Computed maximum zone-centre phonon frequency without LO shift, minimum optical phonon frequency and band gap of crystals that contain tin

For 7 crystals that contain tin, maximum zone-centre phonon frequency without LO shift, minimum optical phonon frequency and band gap were computed with LDA, using VASP, and are collected below.

| crystal | structure | max. phonon at Γ, no LO shift (cm⁻¹) | min. optical phonon at Γ (cm⁻¹) | band gap (eV) |
|---|---|---|---|---|
| BaSn2Bi2 | P-3m1 | 101 | 31.93 | 0.00 |
| Ti2Fe4SnC | P4/mmm | 372 | -283.42 | 0.00 |
| AgAu2Sn | P-6m2 | 154 | 82.15 | 0.00 |
| SnPbTe2 | R-3m | 111 | 35.93 | 0.17 |
| CdSnO3 | C2/m | 705 | -92.63 | 0.52 |
| ZrTiSn2O6 | P4mm | 830 | -74.56 | 0.83 |
| TaAlSn2O6 | P4/mmm | 772 | -143.56 | 0.95 |

Set side by side, maximum zone-centre phonon frequency without LO shift and band gap mostly move in the same direction, a higher maximum zone-centre phonon frequency without LO shift going with a larger band gap. An exception is Ti2Fe4SnC against SnPbTe2. Its maximum zone-centre phonon frequency without LO shift is higher (372 cm⁻¹ against 111 cm⁻¹), yet its band gap is smaller (0.00 eV against 0.17 eV). Among the 3 crystals that contain oxygen, the mean band gap comes to 0.77 eV, while the others have a mean of 0.04 eV.

Expect the LDA band gaps to be on the small side compared with measurement. Imaginary frequencies are written as negative numbers in the phonon table. Any one of them shows that the structure is unstable in this form.